Crystals that contain sulfur and their band gap, mean nearest-neighbour distance and density

Below, 9 crystals that contain sulfur are listed together with their band gap, mean nearest-neighbour distance and density. All values were computed in VASP with PBE.

```
crystal       structure  band gap (eV)  mean nearest-neighbour distance (Å)  density (g/cm³)
ZnCd3S4            Pmm2           1.17                                2.465              4.5
ZnSnS2           P4/mmm           0.00                                2.882              5.4
Ba4SnPb3S8           P1           1.25                                2.835              5.1
Hg5Te4S             R3m           0.00                                2.794              7.4
Mg2PbSe2S         P-3m1           1.07                                2.784              5.4
Li4SiGeS6            Cm           2.32                                2.244              2.2
SnSeS              Imma           0.42                                2.656              4.8
Mg2Zn2TeSeS2         Pm           1.04                                2.469              3.8
Sc2Ge2Te3S2          Cm           0.72                                2.651              4.7
```

No crystal in the table exceeds the mean nearest-neighbour distance of ZnSnS2 (2.882 Å), and none falls below that of Li4SiGeS6 (2.244 Å). A larger mean nearest-neighbour distance is, for most entries, accompanied by a higher density. One exception concerns ZnSnS2 and Hg5Te4S. The mean nearest-neighbour distance is larger for ZnSnS2 (2.882 Å) than for Hg5Te4S (2.794 Å), whereas the density is lower for ZnSnS2 (5.4 g/cm³) than for Hg5Te4S (7.4 g/cm³).